The following 12 films that contain indium were calculated with PBEsol in VASP, and the table reports their band gap, electron affinity and mean nearest-neighbour distance.

| crystal | crystal structure | film | band gap (eV) | electron affinity (eV) | mean nearest-neighbour distance (Å) |
|---|---|---|---|---|---|
| AlInSi2O7(001) | – | 9 Å, In at the surface | 2.09 | 2.93 | 1.67 |
| GaIn2As2P(11-20) | P3m1 | 6.2 Å | 0.37 | 4.68 | 2.49 |
| InAlN2(010) | Pmc2_1 | 17.3 Å | 0.99 | 4.22 | 1.95 |
| Al2In2AsN3(010) | Cm | 8.8 Å | 0.58 | 4.45 | 2.00 |
| ScInCu2O4(010) | C2/m | 6.5 Å | 0.94 | 3.73 | 1.88 |
| AlIn2Sb3(100) | I-4m2 | 4.5 Å | 1.05 | 3.83 | 2.71 |
| AlIn2AsP2(010) | Cm | 8.2 Å | 1.25 | 4.04 | 2.43 |
| Ga3In3As5N(100) | – | 12 Å, N at the surface | 0.61 | 4.32 | 2.31 |
| Ga2In3As5(11-20) | R3m | 4.2 Å | 1.49 | 3.69 | 2.48 |
| Ga5InN6(10-10) | P31m | 14.6 Å | 1.46 | 4.57 | 1.93 |
| ScInN2(010) | Pmc2_1 | 18.3 Å | 1.21 | 4.08 | 2.09 |
| Al3In2As2P3(11-20) | R3m | 4.0 Å | 1.88 | 3.77 | 2.37 |

Taken as a whole, the entries with a larger electron affinity show a smaller band gap in most cases. A case that does not fit is the comparison of Ga5InN6(10-10) (electron affinity 4.57 eV, band gap 1.46 eV) with ScInCu2O4(010) (electron affinity 3.73 eV, band gap 0.94 eV), where the larger electron affinity is accompanied by a larger band gap. The 5 crystals that contain nitrogen have a mean electron affinity of 4.33 eV, compared with 3.81 eV for the others. Although their electron affinities are almost equal, at 3.83 eV and 3.77 eV, AlIn2Sb3(100) and Al3In2As2P3(11-20) differ markedly in band gap: 1.05 eV against 1.88 eV.